This table holds calculated maximum shift of a host atom and outward shift of the neighbours for 14 tellurium vacancies. The method was SevenNet-0, run in SevenNet 0.13.0.

| crystal | crystal structure | defect | max. shift of a host atom (Å) | mean outward shift of neighbours (Å) |
|---|---|---|---|---|
| SnTe | rock salt | Te vacancy, cell of 31 atoms | 0.10 | 0.06 |
| LaYTe6 | – | Te vacancy (next to 4 Te and 2 Y), sheet, cell of 31 atoms | 0.12 | 0.04 |
| Ga2Te5 | I4/m | Te vacancy (3-fold site), cell of 27 atoms | 0.13 | 0.01 |
| BiSbTe2Se | – | Te vacancy (next to 2 Bi and 1 Sb), sheet, cell of 19 atoms | 0.16 | 0.09 |
| SnBiSbTe4 | – | Te vacancy (next to 3 Sb and 3 Sn), sheet, cell of 27 atoms | 0.19 | -0.02 |
| Bi2Sb4Te9 | – | Te vacancy (site 8 of 9), sheet, cell of 29 atoms | 0.20 | 0.19 |
| Sb2Te3 | – | Te vacancy (3-fold site), sheet, cell of 34 atoms | 0.21 | 0.20 |
| Bi2Sb2Te5Se | Cm | Te vacancy (site 3 of 5), cell of 29 atoms | 0.23 | 0.19 |
| Bi2Sb2Te2SeS3 | – | Te vacancy (next to 2 Bi and 4 Sb), sheet, cell of 19 atoms | 0.27 | 0.00 |
| Bi2Te3 | – | Te vacancy (3-fold site), sheet, cell of 34 atoms | 0.28 | 0.28 |
| KLaTe2 | R-3m | Te vacancy, cell of 27 atoms | 0.28 | 0.20 |
| Sc3BiTe3Se2S | – | Te vacancy (next to 3 Sc), sheet, cell of 19 atoms | 0.29 | 0.26 |
| KLiTe | P4/nmm | Te vacancy, −1% biaxial strain in the (001) plane, cell of 23 atoms | 0.36 | 0.34 |
| HfTiTe4 | – | Te vacancy (next to 2 Hf and 1 Ti), sheet, cell of 35 atoms | 0.50 | 0.47 |

In most pairs of crystals, the one with the larger outward shift of the neighbours also has the larger maximum shift of a host atom. The Te vacancy in SnTe is an exception. Its outward shift of the neighbours is larger than that of the Te vacancy in SnBiSbTe4, 0.06 Å against -0.02 Å. Yet its maximum shift of a host atom is smaller, 0.10 Å against 0.19 Å. For the Te vacancy in HfTiTe4, the outward shift of the neighbours is 0.47 Å. No other crystal here reaches that. At the other end stands the Te vacancy in SnBiSbTe4, with -0.02 Å.